## Crystals of space group F-43m that contain oxygen, band gap and lattice parameter a

Table of band gap and lattice parameter a for 14 crystals of space group F-43m that contain oxygen. The calculations were done in VASP with PBEsol.

\begin{tabular}{lrr}
\hline
crystal & band gap (eV) & a (Å) \\
\hline
Cu8SeSO2 & 1.2 & 9.218 \\
MgCo4NiO8 & 0.0 & 8.023 \\
BaCaCoWO6 & 0.0 & 7.895 \\
AlGaFe4O8 & 0.0 & 8.310 \\
SrLaTiFeO6 & 0.0 & 7.639 \\
BaSrFeCuO6 & 0.0 & 7.750 \\
ZnSO4 & 4.5 & 7.788 \\
BaCaScTaO6 & 3.1 & 8.103 \\
BaCaZrHfO6 & 3.4 & 8.249 \\
BaMgHfTiO6 & 1.5 & 7.996 \\
BaMgCdTeO6 & 0.2 & 7.949 \\
BaSrNiMoO6 & 0.7 & 7.900 \\
CsClO4 & 5.5 & 7.852 \\
Zr6SnPbO8F12 & 2.4 & 10.887 \\
\hline
\end{tabular}

Among the crystals, 3 contain iron. Their mean band gap is 0.0 eV, against 2.0 eV for the remaining ones. Band gap and lattice parameter a look unrelated in this set, at least as far as we can tell from the table.